# Crystals of two elements compared by shear modulus, Poisson's ratio and elastic constant C11

Using VASP 6.6.1 and r2SCAN, I worked out the shear modulus, Poisson's ratio and elastic constant C11 of 10 crystals of two elements. The results are gathered in the table.

```
crystal     structure  shear modulus (GPa)  Poisson's ratio  C11 (GPa)
PdSe2            Pa-3                 15.6            0.420      101.0
MnSe      zinc blende                 14.3            0.384       68.8
Pt3Sn      Cu3Au type                 66.8            0.364      298.8
Mg2Pd    antifluorite                 20.8            0.349      100.0
Nb3Si           Pm-3n                 74.2            0.327      320.8
TiPd3      Cu3Au type                 92.7            0.299      285.5
LaSn3      Cu3Au type                 29.4            0.285       86.9
MnSi        CsCl type                129.2            0.285      392.8
MnNi3      Cu3Au type                 97.3            0.280      261.9
TaCo3      Cu3Au type                154.5            0.259      422.0
```

As a rule of thumb, the shear modulus and the Poisson's ratio pull in opposite directions here: where the shear modulus is higher, the Poisson's ratio tends to be lower. The rule does not hold for Nb3Si compared with LaSn3. Its shear modulus is higher (74.2 GPa versus 29.4 GPa), but its Poisson's ratio is higher (0.327 versus 0.285). The shear moduli range from 14.3 GPa for MnSe up to 154.5 GPa for TaCo3.